The following table contains 8 films that contain germanium. For each, the electron affinity, ionisation energy and band gap were computed with HSE06 in VASP 6.6.1. All calculations were performed on structures that had been relaxed beforehand with PBEsol.

```
crystal            crystal structure              film  electron affinity (eV)  ionisation energy (eV)  band gap (eV)
Ge3Te2S(010)                      Cm             6.1 Å                   4.129                   4.940          0.811
Ge2TeS(010)                       Cm             6.0 Å                   4.043                   4.970          0.927
Mg4SiGe(11-20)                  R-3m             9.0 Å                   3.089                   4.032          0.943
GeSn(110)                zinc blende  10.8 Å, H-capped                   3.571                   4.750          1.179
Ge4SnTe2S3(11-20)                R3m             8.1 Å                   3.829                   5.030          1.200
SiGeSn(001)                     C2/m  10.6 Å, H-capped                   3.482                   5.034          1.552
SiGe3Sn2(010)                     Cm   8.4 Å, H-capped                   3.232                   4.910          1.678
Si3Ge(11-20)                    P3m1   7.7 Å, H-capped                   2.883                   5.249          2.366
```

Across the table, the electron affinity tends to decrease as the band gap increases, though not in every case. One departure from the trend concerns Ge4SnTe2S3(11-20) and Mg4SiGe(11-20). With a band gap of 1.200 eV, Ge4SnTe2S3(11-20) lies above Mg4SiGe(11-20) at 0.943 eV, but its electron affinity, 3.829 eV, is larger than that of Mg4SiGe(11-20), 3.089 eV. No crystal in the table exceeds the electron affinity of Ge3Te2S(010), which is 4.129 eV, and none falls below that of Si3Ge(11-20), which is 2.883 eV. Although the band gap is almost identical for Ge2TeS(010) (0.927 eV) and Mg4SiGe(11-20) (0.943 eV), the electron affinity is 4.043 eV for the former and 3.089 eV for the latter. Among the crystals in the table, 3 contain sulfur. Their mean electron affinity is 4.000 eV, while that of the rest is 3.251 eV.